The table lists the surface energy and mean nearest-neighbour distance of 8 films that contain sulfur. All values come from calculations with PET-OMAD-S in UPET.

| crystal | crystal structure | film | surface energy (J/m²) | mean nearest-neighbour distance (Å) |
|---|---|---|---|---|
| RuS2(001) | Pnnm | 9.0 Å | 1.60 | 2.2113 |
| MgZn3SeS3(11-20) | R3m | 9.9 Å | 0.45 | 2.3141 |
| BaLi2GeS4(100) | I-42m | 16.7 Å | 0.44 | 2.3906 |
| GaCuSeS(010) | Cc | 7.8 Å | 0.42 | 2.2634 |
| SrCu2SiS4(100) | I-42m | 9.2 Å | 0.40 | 2.2716 |
| CsLuS2(11-20) | R-3m | 4.0 Å | 0.29 | 2.7838 |
| MgHg2Te2S(11-20) | P3m1 | 6.7 Å | 0.21 | 2.5964 |
| CsKS(110) | half-Heusler | 8.2 Å | 0.21 | 3.2319 |

In most pairs of crystals, the one with the higher surface energy has the smaller mean nearest-neighbour distance. Against the trend, the mean nearest-neighbour distance of MgZn3SeS3(11-20) is larger than that of GaCuSeS(010), 2.3141 Å against 2.2634 Å, although its surface energy is higher, 0.45 J/m² against 0.42 J/m².